Values of density of states near the Fermi level and distance to the site's neighbours in point defects in crystals that contain nickel

For 9 point defects in crystals that contain nickel, the density of states near the Fermi level and distance to the site's neighbours given below were calculated with HISS using the unnamed code.

| crystal | crystal structure | defect | DOS within 0.4 eV of the Fermi level (states/eV per atom) | mean distance to neighbours (Å) |
|---|---|---|---|---|
| V3Ni | Pm-3n | Ti-doped, cell of 32 atoms | 0.72 | 2.71 |
| Ni4W | I4/m | Pt-doped, cell of 30 atoms | 0.46 | 2.57 |
| Ni2Ge | P6_3/mmc | Pd-doped, cell of 36 atoms | 0.35 | 2.58 |
| AlNi | CsCl type | Hf-doped, cell of 32 atoms | 0.34 | 2.70 |
| HfNi2Si2 | I4/mmm | Ge-doped, cell of 45 atoms | 0.30 | 2.30 |
| CaAl2Ni3 | P6/mmm | Ba-doped, cell of 36 atoms | 0.27 | 3.25 |
| Al3Ni2 | P-3m1 | Hg-doped, cell of 30 atoms | 0.22 | 2.73 |
| AlGa8Ni6 | R-3 | Ge-doped, cell of 30 atoms | 0.20 | 2.38 |
| NiSi2 | fluorite | Ag-doped, cell of 24 atoms | 0.14 | 2.46 |

The density of states near the Fermi level ranges from 0.14 states/eV per atom for Ag-doped NiSi2 to 0.72 states/eV per atom for Ti-doped V3Ni. Across the table, the distance to the site's neighbours and the density of states near the Fermi level vary without a recognizable connection. Ti-doped V3Ni and Hg-doped Al3Ni2 have nearly the same distance to the site's neighbours (2.71 Å and 2.73 Å) but clearly different values of the density of states near the Fermi level, at 0.72 states/eV per atom and 0.22 states/eV per atom.